**Effective hole mass, effective electron mass and band gap of crystals of space group Cm: calculated values**

For 7 crystals of space group Cm I computed the effective hole mass, effective electron mass and band gap with LDA in GPAW with local orbitals. The table gives the results. The calculations start from structures previously relaxed with rev-vdW-DF2. The mean atomic mass is taken from the formula and is not an output of the calculations.

```
crystal        hole mass (mₑ)  electron mass (mₑ)  mean atomic mass (u)  band gap (eV)
BiSbTe2S                0.298               0.222                123.60          0.548
Bi2Sb2Te3SeS2           0.329               0.300                118.74          0.526
WMoTe2Se2               1.450               0.507                115.49          0.758
BiSbTeSeS               0.285               0.422                113.87          0.419
Bi2Sb2TeSe3S2           0.859               0.273                109.01          0.450
BiSbSe2S                0.495               0.226                104.15          0.352
Ge4Te2SeS               0.315               0.246                 82.09          0.448
```

WMoTe2Se2 has the largest band gap in the table (0.758 eV), and BiSbSe2S has the smallest band gap (0.352 eV). Crystals with a higher mean atomic mass mostly have a larger band gap as well. An exception to this tendency: BiSbTe2S has a mean atomic mass of 123.60 u, above the 115.49 u of WMoTe2Se2, but its band gap (0.548 eV) is smaller than that of WMoTe2Se2 (0.758 eV). For WMoTe2Se2 the mean atomic mass is 115.49 u and the band gap 0.758 eV. For BiSbTeSeS the mean atomic mass is similar at 113.87 u, but the band gap is clearly different at 0.419 eV.

With LDA, calculated band gaps usually come out smaller than measured values.